Calculated electron affinity, band gap and ionisation energy of films that contain oxygen

Each row gives the electron affinity, band gap and ionisation energy of one of 13 films that contain oxygen, as calculated with HSEsol in the unnamed plane-wave code. The geometries come from a prior relaxation with PBEsol.

\begin{tabular}{lrrrrr}
\hline
crystal & crystal structure & film & electron affinity (eV) & band gap (eV) & ionisation energy (eV) \\
\hline
Cs2O(001) & Pnnm & 4.2 Å & 0.9 & 1.07 & 2.0 \\
CuScO2(11-20) & P6\_3/mmc & 6.4 Å & 1.5 & 3.48 & 5.0 \\
BaSrZn2S2O2(010) & Amm2 & 9.6 Å & 2.2 & 3.13 & 5.3 \\
GdNbO4(001) & I4\_1/a & 5.5 Å & 2.5 & 5.71 & 8.2 \\
Mg3ZnO4(11-20) & R-3m & 7.5 Å & 2.7 & 2.82 & 5.5 \\
MoO2(111) & – & 8 Å, O at the surface & 3.8 & 2.23 & 6.0 \\
AlInCu2O4(10-10) & P-3m1 & 13.3 Å & 4.0 & 1.61 & 5.6 \\
InAgO2(11-20) & R-3m & 9.8 Å & 4.2 & 1.66 & 5.8 \\
BaScIO2(100) & Cmcm & 12.1 Å & 4.2 & 2.87 & 7.1 \\
NiWO4(001) & P2/c & 4.9 Å & 4.8 & 3.62 & 8.4 \\
TiO2(100) & P2\_1/c & 9.4 Å & 4.9 & 3.76 & 8.7 \\
HgSO4(100) & Pmn2\_1 & 16.4 Å & 5.6 & 3.10 & 8.7 \\
WTeO6(10-10) & R-3 & 7.3 Å & 6.7 & 2.44 & 9.1 \\
\hline
\end{tabular}

Of all entries, WTeO6(10-10) has the highest ionisation energy, at 9.1 eV, and Cs2O(001) the lowest, at 2.0 eV. Where the electron affinity is larger, the ionisation energy is mostly higher too. Compare AlInCu2O4(10-10) with GdNbO4(001): electron affinity 4.0 eV against 2.5 eV, ionisation energy 5.6 eV against 8.2 eV. The electron affinity of AlInCu2O4(10-10) is larger, yet its ionisation energy is lower.